Reading a table of films that contain zinc: minimum direct gap and ionisation energy

For this exercise we take 9 films that contain zinc and tabulate their minimum direct gap and ionisation energy. Every value was calculated with r2SCAN, using the unnamed code. It should be borne in mind that the atomic positions and cell shapes come from a prior relaxation with PBEsol.

```
crystal            crystal structure                     film  minimum direct gap (eV)  ionisation energy (eV)
ScZn2Te3H(11-20)               P-6m2                    7.8 Å                     0.97                   5.453
Mg9Zn4Sn2O15(100)                  –  13 Å, Sn at the surface                     1.27                   5.200
Zn3CdO4(11-20)                  P3m1                    6.6 Å                     1.48                   6.113
ZnHgSeS(11-20)                   R3m                    8.1 Å                     1.57                   5.929
Zn4Se3S(11-20)                   R3m                    9.8 Å                     2.50                   6.010
ZnGeO3(11-20)                    R-3                    5.0 Å                     2.62                   7.371
Zn4CdS5(11-20)                   R3m                    3.8 Å                     3.03                   6.290
ZnS(11-20)                    P6_3mc                    9.5 Å                     3.16                   6.390
ScZnAlO4(11-20)                  R3m                    8.0 Å                     3.76                   6.099
```

- No crystal in the table exceeds the minimum direct gap of ScZnAlO4(11-20), which is 3.76 eV, and none falls below that of ScZn2Te3H(11-20), which is 0.97 eV.
- The ionisation energy and the minimum direct gap broadly rise together: the crystals with a higher ionisation energy are, for the most part, those with a larger minimum direct gap.
- Compare ZnGeO3(11-20) with ScZnAlO4(11-20): ZnGeO3(11-20) has the higher ionisation energy, 7.371 eV as against 6.099 eV, and yet its minimum direct gap (2.62 eV) is smaller than that of ScZnAlO4(11-20) (3.76 eV).
- A further case runs against the trend. For Zn3CdO4(11-20) the ionisation energy is 6.113 eV and for Zn4Se3S(11-20) it is 6.010 eV, so Zn3CdO4(11-20) has the higher ionisation energy. Even so, the minimum direct gap of Zn3CdO4(11-20), 1.48 eV, is smaller than the 2.50 eV of Zn4Se3S(11-20).
- Compare Zn3CdO4(11-20) and ScZnAlO4(11-20). Their ionisation energies are nearly equal (6.113 eV and 6.099 eV), whereas the minimum direct gap is 1.48 eV for the one and 3.76 eV for the other.